**Effective hole mass and minimum direct gap computed for a set of crystals of three elements**

This table gives computed effective hole mass and minimum direct gap for 19 crystals of three elements. The calculations used LDA as implemented in SIESTA 5.4.2. We used structures relaxed previously with r2SCAN. The mean atomic mass column requires no calculation. The formula alone determines it.

| crystal | mean atomic mass (u) | hole mass (mₑ) | minimum direct gap (eV) |
|---|---|---|---|
| Si3GeO8 (Pmmm) | 23.7 | 1.3 | 3.818 |
| AlGa3O6 (R3) | 33.2 | 1.5 | 3.482 |
| Sn2Bi2O7 (Fd-3m) | 69.8 | 3.4 | 2.897 |
| MgHCl (P6_3/mmc) | 20.3 | 0.7 | 2.650 |
| Li3SbO4 (P-43n) | 25.8 | 1.6 | 2.389 |
| Si6SnC7 (R3m) | 26.5 | 0.6 | 2.349 |
| Li2SnO3 (Cmc2_1) | 30.1 | 1.3 | 2.160 |
| InAlN2 (Pna2_1) | 42.5 | 0.5 | 1.754 |
| K3LiO2 (Pn-3m) | 26.0 | 3.8 | 1.571 |
| Ba2NF (P-3m1) | 76.9 | 2.0 | 1.564 |
| Al2In3P5 (R3m) | 55.3 | 0.2 | 1.140 |
| Ag3PS4 (Pmn2_1) | 60.4 | 0.9 | 1.125 |
| Cs3AuGe4 (Pmmn) | 110.8 | 0.4 | 1.035 |
| ZrSiC2 (P3m1) | 35.8 | 1.1 | 0.911 |
| Cd2SeS (Cm) | 84.0 | 0.3 | 0.712 |
| MgPb3S4 (R-3m) | 96.8 | 0.2 | 0.660 |
| Ga5As4P (R3m) | 67.9 | 0.1 | 0.505 |
| Ge8Te5Se3 (Cm) | 91.0 | 0.3 | 0.475 |
| Si2BP (I-42d) | 24.5 | 0.3 | 0.305 |

K3LiO2 has the largest effective hole mass in the table, at 3.8 mₑ. Ga5As4P has the smallest, at 0.1 mₑ. A larger minimum direct gap usually goes with a larger effective hole mass in this set. MgHCl and Ba2NF form an exception. MgHCl leads in minimum direct gap, with 2.650 eV against 1.564 eV. Its effective hole mass is smaller nonetheless, with 0.7 mₑ against 2.0 mₑ. K3LiO2 and Ba2NF nearly match in minimum direct gap (1.571 eV against 1.564 eV). In effective hole mass they differ clearly (3.8 mₑ against 2.0 mₑ).